### Calculated density, formation energy and mean nearest-neighbour distance of crystals of space group R-3m

The table lists the density, formation energy and mean nearest-neighbour distance of 14 crystals of space group R-3m, calculated with MACE-MPA-0 in MACE. The mean atomic mass depends only on the formula and is therefore not a calculated result.

\begin{tabular}{lrrrr}
\hline
crystal & density (g/cm³) & formation energy (eV/atom) & mean atomic mass (u) & mean nearest-neighbour distance (Å) \\
\hline
Ti2CN & 5.2 & -1.37 & 30.4 & 2.137 \\
KYO2 & 4.0 & -2.88 & 40.0 & 2.454 \\
CaLi4MgSn2 & 3.4 & -0.41 & 41.2 & 2.871 \\
YZnPO & 4.9 & -1.93 & 50.3 & 2.352 \\
Zr3NbC4 & 6.8 & -0.81 & 51.8 & 2.322 \\
NaVSe2 & 4.5 & -0.87 & 58.0 & 2.703 \\
Al2Cu3Ru3 & 8.4 & -0.07 & 68.5 & 2.557 \\
Na4Tl2SeC & 5.0 & 0.15 & 74.0 & 2.876 \\
CoRu & 10.6 & 0.20 & 80.0 & 2.591 \\
TiMo3 & 8.8 & -0.11 & 83.9 & 2.727 \\
Hf2NO & 13.6 & -2.11 & 96.7 & 2.243 \\
Ta5CN4 & 14.6 & -0.89 & 97.3 & 2.186 \\
AlPt & 12.3 & -0.77 & 111.0 & 2.635 \\
LuY & 7.1 & 0.04 & 131.9 & 3.518 \\
\hline
\end{tabular}

For most crystals in the table, a higher formation energy corresponds to a larger mean nearest-neighbour distance. The trend is broken by CoRu and CaLi4MgSn2. With 0.20 eV/atom, CoRu has a higher formation energy than CaLi4MgSn2 with -0.41 eV/atom, but the mean nearest-neighbour distance of CoRu (2.591 Å) is smaller than that of CaLi4MgSn2 (2.871 Å). Ta5CN4 and KYO2 also deviate from the trend: Ta5CN4 has the higher formation energy (-0.89 eV/atom against -2.88 eV/atom), but its mean nearest-neighbour distance is smaller (2.186 Å against 2.454 Å). Of the crystals in the table, 3 contain oxygen. Their mean formation energy is -2.31 eV/atom, while that of the others is -0.45 eV/atom.

It should be kept in mind that these calculations do not establish whether each crystal can be made, and some are known only on paper.